For 14 crystals of three elements, band gap and density were computed using r2SCAN+rVV10 in the unnamed plane-wave code, and the results are collected below. The column for mean atomic mass is taken from the formula of each crystal.

\begin{tabular}{lrrr}
\hline
crystal & band gap (eV) & mean atomic mass (u) & density (g/cm³) \\
\hline
ZrRuP (Pnma) & 0.00 & 74 & 8.2 \\
Al4As3P (Amm2) & 1.60 & 45 & 3.4 \\
SrZnF4 (Cmc2\_1) & 5.10 & 38 & 4.7 \\
Ni3RuSi4 (Pm) & 0.00 & 49 & 6.6 \\
Y2Zr2O7 (Fd-3m) & 3.34 & 43 & 5.5 \\
Au2Ge2Te5 (P-3m1) & 0.00 & 131 & 8.6 \\
ZnMoN2 (P6\_3/mmc) & 0.50 & 47 & 8.1 \\
ZrHfSe4 (C2/m) & 0.67 & 98 & 6.4 \\
HfGeO4 (P-6m2) & 4.96 & 53 & 3.5 \\
CrMoSi4 (C2/m) & 0.00 & 43 & 5.8 \\
CoRu5Sn6 (C2/m) & 0.00 & 106 & 9.2 \\
AlGa6N7 (C2/m) & 1.58 & 39 & 7.0 \\
ZrZnO3 (R-3) & 4.46 & 41 & 5.9 \\
Sc2TeSe2 (R-3m) & 1.31 & 75 & 4.7 \\
\hline
\end{tabular}

Of all entries, CoRu5Sn6 has the highest density (9.2 g/cm³) and Al4As3P the lowest (3.4 g/cm³). In general, the density falls as the band gap rises, with a few departures.

Not every pair fits. AlGa6N7 has 1.58 eV for the band gap and CrMoSi4 has 0.00 eV, but the density of AlGa6N7 (7.0 g/cm³) is higher than that of CrMoSi4 (5.8 g/cm³). The 3 crystals that contain ruthenium have a mean density of 8.0 g/cm³. The others average 5.8 g/cm³.